Crystals of three elements: elastic constant C33 and Young's modulus

The table lists elastic constant C33 and Young's modulus for 9 crystals of three elements. All values were calculated with PBEsol in Quantum ESPRESSO.

```
crystal   structure  C33 (GPa)  Young's modulus (GPa)
WSiGe          I4mm      457.6                    399
MgAl2C2       P-3m1      228.3                    232
AlIn2N3        P3m1      311.4                    169
MgSc2O4         R3m      198.4                    160
SrCu2Si2     I4/mmm      169.8                    153
MgZn2O3        P3m1      225.2                    112
Zn4TeS3        P3m1      131.3                     79
CdZnS2        P-4m2       92.5                     65
Cd4TeS3        P3m1       87.3                     42
```

Sorting by Young's modulus brings out a trend. A higher Young's modulus generally means a higher elastic constant C33. The tendency does not always hold. For MgAl2C2, the Young's modulus is higher than for AlIn2N3 (232 GPa against 169 GPa), and still its elastic constant C33 is lower (228.3 GPa against 311.4 GPa). Averaged over the 3 crystals that contain sulfur, the Young's modulus comes to 62 GPa. Over the others it comes to 204 GPa. WSiGe has the highest Young's modulus in the table, 399 GPa. Cd4TeS3 has the lowest, 42 GPa.